**Density of states near the Fermi level, maximum shift of a host atom, defect formation energy and outward shift of the neighbours in a set of zirconium vacancies**

The values in the following table are density of states near the Fermi level, maximum shift of a host atom, defect formation energy and outward shift of the neighbours for 9 zirconium vacancies, all computed with PBEsol in the unnamed code.

| crystal | crystal structure | defect | DOS within 0.4 eV of the Fermi level (states/eV per atom) | max. shift of a host atom (Å) | defect formation energy (eV) | mean outward shift of neighbours (Å) |
|---|---|---|---|---|---|---|
| Zr3HfC4 | Pm-3m | Zr vacancy, cell of 31 atoms | 0.259 | 0.098 | 9.395 | 0.1 |
| Zr5Sn2C3 | R-3m | Zr vacancy (site 2 of 3), cell of 29 atoms | 0.328 | 0.138 | 4.923 | 0.1 |
| Zr2WSi2 | P4/mbm | Zr vacancy, cell of 29 atoms | 0.459 | 0.236 | 4.673 | -0.1 |
| Zr3HfN4 | Imm2 | Zr vacancy (site 1 of 2), cell of 31 atoms | 0.270 | 0.091 | 4.644 | 0.1 |
| ZrZn3Ni2 | P6/mmm | Zr vacancy, cell of 35 atoms | 0.633 | 0.087 | 4.403 | 0.0 |
| Zr2HfTi2N5 | Cm | Zr vacancy (site 2 of 2), cell of 29 atoms | 0.292 | 0.180 | 3.178 | 0.1 |
| Zr3Hf2N5 | C2/m | Zr vacancy (site 1 of 2), cell of 29 atoms | 0.257 | 0.105 | 2.857 | 0.1 |
| ZrHf2MoPb2 | Immm | Zr vacancy, cell of 35 atoms | 0.635 | 0.314 | 2.538 | -0.1 |
| Zr3Ag | Cu3Au type | Zr vacancy (site 2 of 2), cell of 31 atoms | 1.276 | 0.166 | 1.873 | -0.1 |

Crystals with a larger outward shift of the neighbours tend to have a lower density of states near the Fermi level, though not in every case. The tendency does not hold for the Zr vacancy in ZrZn3Ni2 and the Zr vacancy in Zr2WSi2. Although the Zr vacancy in ZrZn3Ni2 has the larger outward shift of the neighbours, 0.0 Å compared with -0.1 Å, its density of states near the Fermi level of 0.633 states/eV per atom is higher than the 0.459 states/eV per atom of the Zr vacancy in Zr2WSi2.

The mean density of states near the Fermi level is 0.343 states/eV per atom for the 5 crystals that contain hafnium and 0.674 states/eV per atom for the rest. The highest density of states near the Fermi level in the table belongs to the Zr vacancy in Zr3Ag (1.276 states/eV per atom), the lowest to the Zr vacancy in Zr3Hf2N5 (0.257 states/eV per atom). All defects are taken as neutral. Their energies refer to atoms exchanged with the pure elements.